Table of transverse speed of sound and Drude plasma energy for crystals of three elements

This table lists transverse speed of sound and Drude plasma energy for 13 crystals of three elements. All values were calculated with r2SCAN in the unnamed code.

```json
[
  {"crystal": "Al2CuAg", "structure": "P3m1", "transverse speed of sound (km/s)": 2.3, "Drude plasma energy (eV)": 6.70},
  {"crystal": "AgPt2Ru", "structure": "P3m1", "transverse speed of sound (km/s)": 2.0, "Drude plasma energy (eV)": 5.32},
  {"crystal": "BaAlGa", "structure": "P-6m2", "transverse speed of sound (km/s)": 2.6, "Drude plasma energy (eV)": 2.85},
  {"crystal": "Al2NiCu", "structure": "P4/mmm", "transverse speed of sound (km/s)": 3.6, "Drude plasma energy (eV)": 6.65},
  {"crystal": "HfTa2C3", "structure": "P-3m1", "transverse speed of sound (km/s)": 4.1, "Drude plasma energy (eV)": 6.19},
  {"crystal": "WMoC", "structure": "I4_1md", "transverse speed of sound (km/s)": 3.8, "Drude plasma energy (eV)": 4.76},
  {"crystal": "ZrMoN2", "structure": "P-6m2", "transverse speed of sound (km/s)": 4.2, "Drude plasma energy (eV)": 2.79},
  {"crystal": "Al3CuAg", "structure": "P3m1", "transverse speed of sound (km/s)": 2.8, "Drude plasma energy (eV)": 6.01},
  {"crystal": "NbIrRu2", "structure": "P4/mmm", "transverse speed of sound (km/s)": 3.4, "Drude plasma energy (eV)": 7.34},
  {"crystal": "PdW2B2", "structure": "Immm", "transverse speed of sound (km/s)": 3.0, "Drude plasma energy (eV)": 3.59},
  {"crystal": "AlCuRu2", "structure": "Pmm2", "transverse speed of sound (km/s)": 2.9, "Drude plasma energy (eV)": 4.90},
  {"crystal": "AlCuIr2", "structure": "P3m1", "transverse speed of sound (km/s)": 2.9, "Drude plasma energy (eV)": 4.89},
  {"crystal": "TiTaSi2", "structure": "R-3m", "transverse speed of sound (km/s)": 2.7, "Drude plasma energy (eV)": 4.56}
]
```

The Drude plasma energy ranges from 2.79 eV for ZrMoN2 to 7.34 eV for NbIrRu2. The transverse speed of sound does not follow the Drude plasma energy in any clear way here. Compare Al2CuAg with Al2NiCu. Their Drude plasma energies nearly match, at 6.70 eV and 6.65 eV. Their transverse speeds of sound do not, at 2.3 km/s and 3.6 km/s.